For 8 crystals that contain copper, I calculated lattice thermal conductivity at 300 K, elastic constant C12 and effective electron mass with PBEsol in VASP 6.6.1, and the table collects them.

| crystal | lattice thermal conductivity at 300 K (W/(m K)) | C12 (GPa) | electron mass (mₑ) |
|---|---|---|---|
| NbCu3Se4 (P-43m) | 6.1 | 16.4 | 1.0 |
| YCuO2 (R-3m) | 15.9 | 68.6 | 0.6 |
| CuRhO2 (R-3m) | 66.2 | 113.3 | 0.5 |
| InCuO2 (P6_3/mmc) | 25.7 | 77.9 | 0.5 |
| Li2CuSb (F-43m) | 4.4 | 47.1 | 0.5 |
| CuSbS2 (P3m1) | 2.5 | 54.2 | 0.2 |
| Zn2AlCuS4 (I-42m) | 15.5 | 68.8 | 0.2 |
| Zn2GaCuS4 (I-42m) | 19.6 | 68.1 | 0.2 |

CuRhO2 has the highest lattice thermal conductivity at 300 K here (66.2 W/(m K)), and CuSbS2 the lowest (2.5 W/(m K)). Mostly, the crystals with a higher lattice thermal conductivity at 300 K also show a higher elastic constant C12. Against the tendency, NbCu3Se4 and CuSbS2 stand the other way round in elastic constant C12: NbCu3Se4 has the higher lattice thermal conductivity at 300 K (6.1 W/(m K) vs. 2.5 W/(m K)), but an elastic constant C12 of 16.4 GPa, which is lower than 54.2 GPa. If you take the 3 crystals that contain oxygen, their lattice thermal conductivity at 300 K averages 35.9 W/(m K), while the rest come to 9.6 W/(m K).